Table of transverse speed of sound and elastic constant C33 across crystals of three elements

The following table gives calculated transverse speed of sound and elastic constant C33 for 10 crystals of three elements. The calculations used MACE-MPA-0 and were carried out in MACE.

```
crystal   structure  transverse speed of sound (km/s)  C33 (GPa)
B5As2P3         R3m                              4.88      344.2
LuYO3           R3c                              3.10      194.5
AlPO4           I-4                              3.38       62.3
AlInO3          R3m                              3.86      305.5
Ni6Sn2B       P-62m                              2.09      166.7
ZnSiN2         P3m1                              4.33      401.5
Sc2ZnO4         R3m                              3.66      220.6
TaNbC2         P3m1                              3.73      457.1
In2Cd2O5   P6_3/mmc                              2.00      180.1
In2CO        P4/mmm                              2.66      264.4
```

Sorting by elastic constant C33 and by transverse speed of sound gives broadly similar orders, since crystals with a higher elastic constant C33 tend to have a higher transverse speed of sound. A counterexample: TaNbC2 (elastic constant C33 457.1 GPa, transverse speed of sound 3.73 km/s) and B5As2P3 (elastic constant C33 344.2 GPa, transverse speed of sound 4.88 km/s). The elastic constant C33 of TaNbC2 is higher, yet its transverse speed of sound is lower. The highest transverse speed of sound in the table belongs to B5As2P3, and the lowest transverse speed of sound belongs to In2Cd2O5.